We calculated the mean nearest-neighbour distance and formation energy of 7 crystals of space group I-42d. The method was PBEsol+D3, and the runs were done in SIESTA 5.4.2. The mean atomic mass is the exception among the columns. It follows from the formula alone.

```json
[
  {"crystal": "GaCuSe2", "mean nearest-neighbour distance (Å)": 2.3879, "formation energy (eV/atom)": -0.41, "mean atomic mass (u)": 72.8},
  {"crystal": "CdGeP2", "mean nearest-neighbour distance (Å)": 2.3851, "formation energy (eV/atom)": -0.09, "mean atomic mass (u)": 61.7},
  {"crystal": "AlAgS2", "mean nearest-neighbour distance (Å)": 2.3157, "formation energy (eV/atom)": -0.88, "mean atomic mass (u)": 49.7},
  {"crystal": "AlAuS2", "mean nearest-neighbour distance (Å)": 2.3097, "formation energy (eV/atom)": -0.68, "mean atomic mass (u)": 72.0},
  {"crystal": "CuSbN2", "mean nearest-neighbour distance (Å)": 2.0380, "formation energy (eV/atom)": 0.39, "mean atomic mass (u)": 53.3},
  {"crystal": "CuAsN2", "mean nearest-neighbour distance (Å)": 1.8976, "formation energy (eV/atom)": 0.28, "mean atomic mass (u)": 41.6},
  {"crystal": "CuPN2", "mean nearest-neighbour distance (Å)": 1.7604, "formation energy (eV/atom)": -0.45, "mean atomic mass (u)": 30.6}
]
```

Now compare the mean nearest-neighbour distance with the mean atomic mass. Crystals whose mean nearest-neighbour distance is larger mostly have a higher mean atomic mass too. This is a tendency, not a strict rule. Compare CdGeP2 with AlAuS2. The mean nearest-neighbour distance is 2.3851 Å for CdGeP2 and 2.3097 Å for AlAuS2. The mean atomic mass is 61.7 u for CdGeP2 and 72.0 u for AlAuS2. So here the trend breaks, since the mean atomic mass of CdGeP2 is lower.

Take this series: CuPN2 1.7604 Å, CuAsN2 1.8976 Å, CuSbN2 2.0380 Å. One element steps down its group. With each step the mean nearest-neighbour distance increases. AlAgS2 and AlAuS2 almost match in mean nearest-neighbour distance: 2.3157 Å against 2.3097 Å. In mean atomic mass they differ clearly: 49.7 u against 72.0 u.